### Calculated density, mean nearest-neighbour distance and minimum direct gap for a set of crystals that contain selenium

For 19 crystals that contain selenium, the density, mean nearest-neighbour distance and minimum direct gap given here were obtained from calculations with rVV10, performed in VASP 6.6.1.

```
crystal,structure,density (g/cm³),mean nearest-neighbour distance (Å),minimum direct gap (eV)
W2SeS3,P3m1,7.8,2.467,1.274
Se2C,Pna2_1,3.3,1.719,2.011
HfSnSeS3,P3m1,5.4,2.618,1.193
Zn2Al2Se5,P-3m1,4.6,2.486,0.511
MoTeSe,P-3m1,7.0,2.647,1.121
Mo4Te7Se,P3m1,7.2,2.740,0.548
Mg2Al2Se5,P-3m1,3.8,2.497,0.900
Se2C,rutile,3.2,1.716,1.967
Zr3SeS5,R3,4.0,2.603,1.264
H4SeCN2,P2_12_12,2.2,1.172,2.866
W3MoSe2S6,P3m1,7.2,2.466,0.949
Ge4TeSeS2,Pm,4.7,2.560,0.807
GeBiSbSe4,R3m,6.1,2.861,0.416
W3MoSe8,P-6m2,8.2,2.578,1.140
SnSeS,Cm,5.0,2.679,0.703
ZrSeS,Cm,4.5,2.627,0.702
Se2C,Pa-3,3.2,1.719,2.227
AlSe,P6_3mc,3.4,2.490,1.540
Al4TeSeS2,P3m1,3.1,2.472,0.944
```

A larger mean nearest-neighbour distance is, for the most part, accompanied by a smaller minimum direct gap. One deviation concerns MoTeSe and Zn2Al2Se5. The mean nearest-neighbour distance is larger for MoTeSe, at 2.647 Å against 2.486 Å, but the minimum direct gap of MoTeSe, 1.121 eV, is larger than that of Zn2Al2Se5, 0.511 eV.

For Zn2Al2Se5 the mean nearest-neighbour distance is 2.486 Å and for AlSe it is 2.490 Å, almost the same value, while the minimum direct gap amounts to 0.511 eV for the former and 1.540 eV for the latter. The 4 crystals that contain carbon have a mean minimum direct gap of 2.268 eV, while the remaining crystals have a mean of 0.934 eV. The largest minimum direct gap in the table belongs to H4SeCN2, with 2.866 eV. The smallest minimum direct gap is that of GeBiSbSe4, with 0.416 eV.